This section collects the density of states near the Fermi level and work function of 6 films with (110) faces. Every value was obtained from PBE+D4 calculations carried out in VASP. Before these calculations, the structures were relaxed with a different method, PBEsol.

```
crystal        crystal structure    film  DOS within 0.2 eV of the Fermi level (states/eV per atom)  work function (eV)
InAgAu(110)         half-Heusler  11.3 Å                                                       0.40                4.26
BaInCuH6(110)              F-43m   8.1 Å                                                       0.19                3.77
Li2AlAg(110)               F-43m   6.6 Å                                                       0.42                3.72
SrCu2N2(110)                P2/m  12.5 Å                                                       0.73                2.89
LaInCu2(110)             Heusler   4.8 Å                                                       0.67                2.75
LaO(110)               rock salt   9.0 Å                                                       0.69                2.56
```

Of the crystals listed, InAgAu(110) has the largest work function (4.26 eV), while the smallest work function belongs to LaO(110) (2.56 eV). In these crystals, a larger work function generally goes along with a lower density of states near the Fermi level. A counterexample is provided by InAgAu(110), whose work function of 4.26 eV is larger than the 3.77 eV of BaInCuH6(110), while its density of states near the Fermi level of 0.40 states/eV per atom is higher than that of BaInCuH6(110), which is 0.19 states/eV per atom. For BaInCuH6(110) and Li2AlAg(110), the work function takes almost the same value (3.77 eV and 3.72 eV), whereas the density of states near the Fermi level clearly does not (0.19 states/eV per atom and 0.42 states/eV per atom).